For 10 crystals that contain carbon I computed the band gap, density and mean nearest-neighbour distance using SCAN+rVV10 as implemented in VASP 6.6.1. The values are collected below.

```
crystal	structure	band gap (eV)	density (g/cm³)	mean nearest-neighbour distance (Å)
SiC	P6_3mc	2.6	3.2	1.88
ZnCN2	R-3m	2.5	4.2	1.46
GeC	P6_3mc	2.4	5.9	1.97
As2H2C9S2Cl2	P-1	1.0	2.5	1.45
Al6C3N2	R-3m	0.0	3.1	1.89
NbV5C3	P31m	0.0	6.3	2.02
SmB5C	P4mm	0.0	5.4	1.80
Zr3NbC4	Cmmm	0.0	6.9	2.30
Zr2Ti2C3N	R-3m	0.0	6.0	2.22
Te2C	CdI2 type	0.0	7.1	2.47
```

Crystals with a larger mean nearest-neighbour distance mostly have a higher density as well, though not without exceptions. Compare Al6C3N2 with ZnCN2: the first has the larger mean nearest-neighbour distance (1.89 Å against 1.46 Å) and still the lower density (3.1 g/cm³ against 4.2 g/cm³). The mean nearest-neighbour distance ranges from 1.45 Å for As2H2C9S2Cl2 to 2.47 Å for Te2C.